## Crystals with the antifluorite structure compared by volumes per atom

Here we compare 8 crystals with the antifluorite structure. We calculate their volumes per atom with LDA, using VASP 6.6.1. We obtain the mean atomic mass from the formula alone, not from the calculations.

| crystal | volume per atom (Å³) | mean atomic mass (u) |
|---|---|---|
| Ca2C | 19.16 | 30.7 |
| Ir2P | 14.01 | 138.5 |
| Sr2C | 23.20 | 62.4 |
| Li2Hg | 20.09 | 71.5 |
| Be2C | 6.49 | 10.0 |
| Ta2Ru | 18.57 | 154.3 |
| Sr2Pt | 30.82 | 123.4 |
| Mg2Si | 20.35 | 25.6 |

The volume per atom is largest for Sr2Pt and smallest for Be2C: 30.82 Å³ against 6.49 Å³. We see no clear link between the volume per atom and the mean atomic mass here.